Calculated elastic constant C12, lattice parameter a and Debye temperature for crystals with the fcc structure

The table below lists 16 crystals with the fcc structure. For each crystal it gives the elastic constant C12, lattice parameter a and Debye temperature. All values were calculated with SevenNet-l3i5 in SevenNet 0.13.0.

| crystal | C12 (GPa) | a (Å) | elastic Debye temperature (K) |
|---|---|---|---|
| Sr | 8.0 | 6.029 | 138.4 |
| Ca | 12.7 | 5.530 | 203.9 |
| Th | 44.9 | 5.046 | 138.0 |
| Au | 131.5 | 4.170 | 95.6 |
| Ag | 84.3 | 4.165 | 189.3 |
| Ti | 108.9 | 4.108 | 175.0 |
| Al | 62.0 | 4.039 | 336.0 |
| Pt | 224.1 | 3.977 | 223.1 |
| Pd | 147.2 | 3.955 | 289.9 |
| Re | 324.6 | 3.925 | 295.8 |
| Tc | 266.1 | 3.884 | 303.7 |
| Ir | 300.5 | 3.876 | 324.0 |
| Rh | 229.5 | 3.848 | 401.8 |
| Ru | 280.9 | 3.824 | 385.2 |
| Cu | 141.8 | 3.613 | 313.2 |
| Fe | 114.6 | 3.493 | 423.1 |

The lattice parameter a is largest for Sr. Its value is 6.029 Å. The lattice parameter a is smallest for Fe. Its value is 3.493 Å. Now compare the Debye temperature with the lattice parameter a. Crystals with a higher Debye temperature mostly have a smaller lattice parameter a. This is a tendency, not a strict rule. Not every crystal follows this trend. Compare Al with Re. Al has the higher Debye temperature of the two, 336.0 K against 295.8 K. Yet its lattice parameter a is larger, 4.039 Å against 3.925 Å. Sr and Au give a further exception. Look first at the Debye temperature. Sr has 138.4 K, and Au has 95.6 K. Now look at the lattice parameter a. Sr has 6.029 Å, and Au has 4.170 Å. So the lattice parameter a of Sr is larger, even though its Debye temperature is higher.